Calculated density of states near the Fermi level and mean nearest-neighbour distance of sheets that contain hafnium

For each of the 12 sheets that contain hafnium below, the density of states near the Fermi level and mean nearest-neighbour distance were calculated with PBEsol, using VASP.

| crystal | DOS within 0.2 eV of the Fermi level (states/eV per atom) | mean nearest-neighbour distance (Å) |
|---|---|---|
| HfTe2 | 0.30 | 2.8608 |
| HfWTe4 | 0.60 | 2.7647 |
| HfVTe4 | 0.53 | 2.7460 |
| HfPbTe2Se2 | 0.36 | 2.7339 |
| HfNbTe2Se2 | 0.51 | 2.6705 |
| HfWSe4 | 0.54 | 2.5718 |
| HfMoSe4 | 0.53 | 2.5659 |
| HfWSe2S2 | 0.58 | 2.4781 |
| Hf2MoS6 | 0.56 | 2.4635 |
| HfReSe2S2 | 0.28 | 2.4505 |
| Hf3VS8 | 0.34 | 2.4441 |
| HfWS4 | 0.51 | 2.4351 |

In terms of density of states near the Fermi level, HfWTe4 comes top with 0.60 states/eV per atom and HfReSe2S2 bottom with 0.28 states/eV per atom. No clear trend links the mean nearest-neighbour distance to the density of states near the Fermi level among these crystals. The 4 crystals that contain tungsten have a mean density of states near the Fermi level of 0.56 states/eV per atom. For the remainder the mean is 0.43 states/eV per atom.